Crystals of three elements: elastic constant C11 and transverse speed of sound

For 7 crystals of three elements we computed the elastic constant C11 and transverse speed of sound at the MACE-MPA-0 level in MACE. The results are given in the following table.

| crystal | structure | C11 (GPa) | transverse speed of sound (km/s) |
|---|---|---|---|
| Ti2CuRu | P4/mmm | 226.4 | 2.721 |
| HfNb3N4 | Pm-3m | 580.6 | 2.734 |
| W2TeO9 | P-3m1 | 326.2 | 4.273 |
| TaGaC2 | R3m | 258.5 | 2.609 |
| TiAlRu | I4mm | 234.1 | 3.265 |
| Lu2HgS4 | spinel | 78.4 | 1.788 |
| GaIn2Sb3 | I-4m2 | 76.2 | 1.912 |

The transverse speed of sound is highest for W2TeO9 (4.273 km/s) and lowest for Lu2HgS4 (1.788 km/s). As a rule of thumb for this table, the higher the elastic constant C11, the higher the transverse speed of sound, although the trend is not strict. For HfNb3N4 against W2TeO9 it works the other way: the higher elastic constant C11 belongs to HfNb3N4 (580.6 GPa against 326.2 GPa), but the transverse speed of sound of HfNb3N4 is lower (2.734 km/s against 4.273 km/s).